## Crystals that contain silver: minimum direct gaps

Calculated quantities: minimum direct gaps. Set: 17 crystals that contain silver. Method: PBE. Program: CP2K 2026.2. Prior to these calculations, all structures were relaxed with PBEsol. The column for mean atomic mass is derived from the composition alone.

```
crystal     structure  minimum direct gap (eV)  mean atomic mass (u)
AgAuO            Cmme                    0.610                 106.9
AgP2           P2_1/c                    0.686                  56.6
BaAg2S2         P-3m1                    0.967                  83.4
InAgO2           R-3m                    1.072                  63.7
AgAuRe2O8         I-4                    1.178                  67.1
LiAgF2             Cm                    1.220                  38.2
AgAsS2            R-3                    1.233                  61.7
LiAgF2          I-42d                    1.389                  38.2
Ag2GeO2          C2/c                    1.429                  64.1
AgPS2             R-3                    1.694                  50.7
Y3AgTeSeS3        P-6                    1.719                  75.3
Ag2SiSnCO7     P2_1/m                    1.786                  40.5
AlAgS2           P3m1                    1.974                  49.7
K3Cr2AgO8       P-3m1                    2.155                  32.7
LiAgF2       P6_3/mmc                    2.170                  38.2
Li4AgF5        I4/mmm                    2.637                  23.1
LiAgF2           R-3m                    3.200                  38.2
```

In general, where the minimum direct gap is larger, the mean atomic mass is lower. Y3AgTeSeS3 and AgP2 deviate from this tendency. Y3AgTeSeS3 has the larger minimum direct gap of the two (1.719 eV against 0.686 eV), yet its mean atomic mass is higher than that of AgP2 (75.3 u against 56.6 u). AgPS2 and LiAgF2 (Cm) also run counter to the tendency. Of the two, AgPS2 has the larger minimum direct gap (1.694 eV versus 1.220 eV), while its mean atomic mass is higher (50.7 u versus 38.2 u). The largest value of minimum direct gap is found for LiAgF2 (R-3m), the smallest for AgAuO. The two values are 3.200 eV and 0.610 eV.